### Crystals that contain potassium: longitudinal speed of sound and elastic constant C12

Calculations with PET-MAD-S 1.6 in UPET gave the longitudinal speed of sound and elastic constant C12 shown here. The set covers 11 crystals that contain potassium. The mean atomic mass was not computed in these runs. It is set by the composition.

| crystal | structure | longitudinal speed of sound (km/s) | C12 (GPa) | mean atomic mass (u) |
|---|---|---|---|---|
| K2SnPbH6 | P4/mmm | 3.4 | 5.30 | 41 |
| KHBr2 | I4/mcm | 2.8 | 13.10 | 50 |
| KTaO3 | cubic perovskite | 7.0 | 75.38 | 54 |
| CsKClF | P4/mmm | 3.3 | 16.13 | 57 |
| K6NbPSe8 | R3 | 2.7 | 17.68 | 62 |
| K6TaNbSe8 | R3 | 2.7 | 15.13 | 71 |
| K2ZnCdSb2 | P-6m2 | 3.4 | 23.59 | 83 |
| KCaI3 | P4/mbm | 2.8 | 16.19 | 92 |
| KAsTe2 | P4/mbm | 2.5 | 12.61 | 92 |
| KAgI2 | P-3m1 | 2.6 | 16.23 | 100 |
| KTlBr2 | P-3m1 | 2.4 | 12.61 | 101 |

In most cases, where the mean atomic mass is higher, the longitudinal speed of sound is lower. K2ZnCdSb2 goes against this. Its mean atomic mass is higher than that of KHBr2 (83 u against 50 u). Yet its longitudinal speed of sound is higher (3.4 km/s against 2.8 km/s). The longitudinal speed of sound spans from 2.4 km/s for KTlBr2 to 7.0 km/s for KTaO3.